## Computed maximum gap near the Fermi level and maximum atomic spin moment for point defects in crystals that contain lanthanum

The table gives the maximum gap near the Fermi level and maximum atomic spin moment calculated for 6 point defects in crystals that contain lanthanum. The calculations were performed with CP2K 2026.2 at the PBEsol level. The structures used here were obtained from a preceding relaxation with r2SCAN.

| crystal | crystal structure | defect | max. gap near the Fermi level (eV) | max. spin moment of an atom (μB) |
|---|---|---|---|---|
| La2O3 | P-3m1 | F interstitial, cell of 31 atoms | 3.982 | 0.1 |
| LaNbO4 | I4_1/a | 25% Hf | 3.949 | 0.1 |
| LaAlO3 | R-3c | Cu-doped, cell of 70 atoms | 2.873 | 0.0 |
| LaTaO4 | Cmc2_1 | 6.25% P | 1.693 | 0.8 |
| LaBr3 | P6_3/m | Se-doped, cell of 24 atoms | 2.435 | 0.8 |
| La2TaNbO8 | P2 | La vacancy (site 2 of 2), cell of 23 atoms | 2.470 | 0.6 |

A tendency for the maximum gap near the Fermi level to be smaller in crystals whose maximum atomic spin moment is larger can be seen in the table. An exception is found for the F interstitial in La2O3 and Cu-doped LaAlO3. The maximum atomic spin moment of the F interstitial in La2O3 is larger (0.1 μB against 0.0 μB), yet its maximum gap near the Fermi level is larger (3.982 eV against 2.873 eV).